## Results for crystals of space group P4/nmm: density and volume per atom

We calculated the density and volume per atom of 13 crystals of space group P4/nmm with PBE, running VASP 6.6.1, and the values are set out in the table below. The mean atomic mass was derived from the formula of each crystal rather than from the calculations. Measured volumes are usually slightly smaller than those from PBE, so the calculated densities tended to be slightly too low.

| crystal | density (g/cm³) | mean atomic mass (u) | volume per atom (Å³) |
|---|---|---|---|
| TaPb | 12.8 | 194.07 | 25.11 |
| Zn2S | 5.0 | 54.27 | 18.20 |
| Mg3SnO4 | 4.5 | 31.95 | 11.70 |
| AuPd2 | 13.2 | 136.60 | 17.15 |
| Fe2PbO | 9.2 | 83.72 | 15.15 |
| Cs2NdSe | 3.0 | 122.26 | 67.48 |
| InCuO | 7.0 | 64.79 | 15.38 |
| KTi | 2.0 | 43.48 | 36.68 |
| MgInN | 4.9 | 51.04 | 17.14 |
| WSn | 11.5 | 151.28 | 21.79 |
| KBeBr | 1.5 | 42.67 | 46.79 |
| Zn | 6.8 | 65.38 | 15.95 |
| PbB2 | 8.6 | 76.27 | 14.67 |

In most cases, a crystal with a higher density than another also had a higher mean atomic mass. An exception was found in InCuO and Cs2NdSe. Although the density was higher for InCuO (7.0 g/cm³) than for Cs2NdSe (3.0 g/cm³), the mean atomic mass of InCuO was lower: 64.79 u against 122.26 u. Density is the mean atomic mass divided by the volume per atom. For Cs2NdSe the atoms were the heavier, but the volume per atom was 67.48 Å³ against 15.38 Å³ for InCuO, and this larger volume made Cs2NdSe the less dense of the two. Mg3SnO4 and KTi also ran against the tendency. Mg3SnO4 had the higher density, 4.5 g/cm³ against 2.0 g/cm³, but its mean atomic mass was lower, 31.95 u compared with 43.48 u. The heavier atoms of KTi did not make it the denser crystal. Its volume per atom was 36.68 Å³, while that of Mg3SnO4 was 11.70 Å³, and this difference in volume more than made up for the difference in mass. The values of the density spanned the range between KBeBr, with 1.5 g/cm³, and AuPd2, with 13.2 g/cm³.